**Point defects in crystals that contain sulfur, with calculated distance to the site's neighbours and substitution energy**

Values of distance to the site's neighbours and substitution energy for 13 point defects in crystals that contain sulfur. They were calculated in UPET with PET-MAD-S 1.6.

| crystal | crystal structure | defect | mean distance to neighbours (Å) | substitution energy (eV) |
|---|---|---|---|---|
| InAgS2 | Fdd2 | Zn-doped, −1% biaxial strain in the (110) plane, cell of 32 atoms | 2.3769 | -0.75 |
| CuAsS | Pnma | Ge-doped, cell of 24 atoms | 2.4167 | -0.17 |
| Ta2PdSe3S3 | – | P-doped, sheet, cell of 27 atoms | 2.4779 | 1.45 |
| Pb5TeSeS3 | R3m | Al-doped, cell of 40 atoms | 2.5259 | 0.00 |
| MoTeS | – | Se-doped, sheet, cell of 36 atoms | 2.5673 | 0.19 |
| Hg2TeS | R3m | Li-doped, cell of 28 atoms | 2.6427 | -1.79 |
| Ge2SeS3 | – | Te-doped, sheet, cell of 36 atoms | 2.7417 | 0.77 |
| CdS | wurtzite | Sn-doped, cell of 48 atoms | 2.7446 | 1.62 |
| PbSnS2 | P4/mmm | Sb-doped, cell of 32 atoms | 2.8350 | 1.65 |
| NbW2S6 | – | Bi-doped, sheet, cell of 45 atoms | 2.9254 | 2.24 |
| Sn2Pb3SeS4 | Cm | Ga-doped, cell of 30 atoms | 3.0270 | 0.19 |
| HfTeS | – | Bi-doped, sheet, cell of 36 atoms | 3.0917 | 1.85 |
| Pb3TeSeS | P3m1 | Bi-doped, cell of 24 atoms | 3.1913 | 1.50 |

The distance to the site's neighbours follows the substitution energy in most cases. A higher substitution energy tends to mean a larger distance to the site's neighbours. Compare P-doped Ta2PdSe3S3 with Li-doped Hg2TeS. P-doped Ta2PdSe3S3 has the higher substitution energy (1.45 eV against -1.79 eV), but its distance to the site's neighbours is smaller (2.4779 Å against 2.6427 Å). Substitution energy ranges from -1.79 eV for Li-doped Hg2TeS to 2.24 eV for Bi-doped NbW2S6. Neutral defects only. Atoms added or removed come from or go to the pure elements.